Computed shear modulus, formation energy and maximum zone-centre phonon frequency without LO shift for a set of crystals that contain boron

Values of shear modulus, formation energy and maximum zone-centre phonon frequency without LO shift are given for 8 crystals that contain boron. They were obtained from PET-OMat-S calculations run in UPET 0.3.1.

```
crystal    structure  shear modulus (GPa)  formation energy (eV/atom)  max. phonon at Γ, no LO shift (cm⁻¹)
AlAuIr3B7         Pm                   35                        0.07                                724.77
AlBAsN          Pmm2                   49                       −0.21                                898.91
AlB4P5            Cm                  103                       −0.32                                741.18
Hf6AlBSb         P-6                   74                       −0.40                                498.51
Hf6SiSnB         P-6                   69                       −0.46                                510.98
CeYCo6B4      P6/mmm                  113                       −0.49                                666.07
Hf3VB4            Pm                  159                       −0.70                                716.49
YPt3B           R-3m                   45                       −0.77                                430.77
```

The table shows a broad positive relation between maximum zone-centre phonon frequency without LO shift and formation energy: a higher maximum zone-centre phonon frequency without LO shift usually accompanies a higher formation energy. The trend does not hold for Hf3VB4 relative to Hf6AlBSb: maximum zone-centre phonon frequency without LO shift 716.49 cm⁻¹ against 498.51 cm⁻¹, formation energy −0.70 eV/atom against −0.40 eV/atom. The crystal with the higher maximum zone-centre phonon frequency without LO shift thus has the lower formation energy. Similar maximum zone-centre phonon frequency without LO shift does not imply similar formation energy: AlAuIr3B7 and Hf3VB4 have values of maximum zone-centre phonon frequency without LO shift of 724.77 cm⁻¹ and 716.49 cm⁻¹, yet values of formation energy of 0.07 eV/atom and −0.70 eV/atom.

Whether each of these crystals can actually be made is not determined by such calculations, and some are known only on paper.